# Crystals that contain iridium, with calculated elastic constant C33, elastic constant C13, elastic constant C12 and volume per atom

Calculations with MACE-MPA-0 in MACE 0.3.16 gave the elastic constant C33, elastic constant C13, elastic constant C12 and volume per atom of 9 crystals that contain iridium, which are collected in the table.

\begin{tabular}{lrrrrr}
\hline
crystal & structure & C33 (GPa) & C13 (GPa) & C12 (GPa) & volume per atom (Å³) \\
\hline
Co4IrSi10 & I4/mmm & 229 & 163.4 & 92 & 13.46 \\
FeCoIr6 & P4/mmm & 530 & 227.9 & 224 & 13.85 \\
CoNi2Ir3Si3 & P3m1 & 226 & 160.2 & 210 & 13.94 \\
IrRu5 & R32 & 668 & 212.4 & 220 & 13.97 \\
Pt3IrSi4 & I4mm & 388 & 139.7 & 131 & 14.34 \\
Ti4NiIr5 & P4/mmm & 366 & 152.2 & 252 & 14.66 \\
Ni2Pt2IrSi4 & P3m1 & 204 & 102.1 & 146 & 15.01 \\
LiMg2In2Ir3 & P-4m2 & 165 & 104.4 & 46 & 16.42 \\
Ti4Ag3Ir & P4/mmm & 139 & 96.0 & 131 & 16.92 \\
\hline
\end{tabular}

Of all entries, Ti4Ag3Ir has the largest volume per atom (16.92 Å³) and Co4IrSi10 the smallest (13.46 Å³). As a tendency, the crystals whose volume per atom is larger show a lower elastic constant C13. Compared with Co4IrSi10, FeCoIr6 has a larger volume per atom, 13.85 Å³ against 13.46 Å³. Its elastic constant C13, however, is higher: 227.9 GPa against 163.4 GPa. Averaged over the 3 crystals that contain cobalt, the volume per atom is 13.75 Å³, against 15.22 Å³ for the remaining crystals. With a volume per atom of 13.85 Å³, FeCoIr6 is close to CoNi2Ir3Si3 (13.94 Å³). The elastic constant C13 of the two is nonetheless quite different, 227.9 GPa for FeCoIr6 and 160.2 GPa for CoNi2Ir3Si3. It should be recorded that calculations of this type do not settle whether the crystals can be made, and some have not been made.